Calculated electron mean free path at 300 K, density and phonon-limited resistivity at 300 K of crystals of two elements

We begin with a table of 12 crystals of two elements and their electron mean free path at 300 K, density and phonon-limited resistivity at 300 K. The values come from calculations with PBEsol, carried out in the unnamed code.

| crystal | electron mean free path at 300 K (nm) | density (g/cm³) | resistivity from phonons at 300 K (μΩ cm) |
|---|---|---|---|
| Mg3N (P6_322) | 3.34 | 2.24 | 61.6 |
| V3Pd2 (I4/mmm) | 5.25 | 8.93 | 21.5 |
| TiNi (Cmcm) | 7.29 | 6.66 | 33.6 |
| NbH2 (fluorite) | 7.59 | 6.84 | 11.3 |
| SrCd (CsCl type) | 7.95 | 5.28 | 20.2 |
| Ta3Mo2 (R-3m) | 10.81 | 14.71 | 9.4 |
| YNi2 (cubic Laves) | 10.90 | 7.76 | 21.6 |
| InNi3 (I4/mmm) | 11.65 | 9.69 | 9.1 |
| CuPt (P4/mmm) | 13.36 | 16.19 | 6.8 |
| NbMo2 (P-3m1) | 17.32 | 9.88 | 4.2 |
| NbMo3 (P2/m) | 18.05 | 10.01 | 4.6 |
| Au3Pt (P-6m2) | 25.02 | 19.81 | 4.3 |

The density and the phonon-limited resistivity at 300 K tend to move in opposite directions: where the density is higher, the phonon-limited resistivity at 300 K is mostly lower. The tendency is not without exceptions. Compare CuPt with NbMo2: the density of CuPt, 16.19 g/cm³, is higher than the 9.88 g/cm³ of NbMo2, and yet the phonon-limited resistivity at 300 K of CuPt, 6.8 μΩ cm, is higher than that of NbMo2, 4.2 μΩ cm. Among the crystals in the table, Au3Pt has the highest density (19.81 g/cm³), and Mg3N has the lowest density (2.24 g/cm³).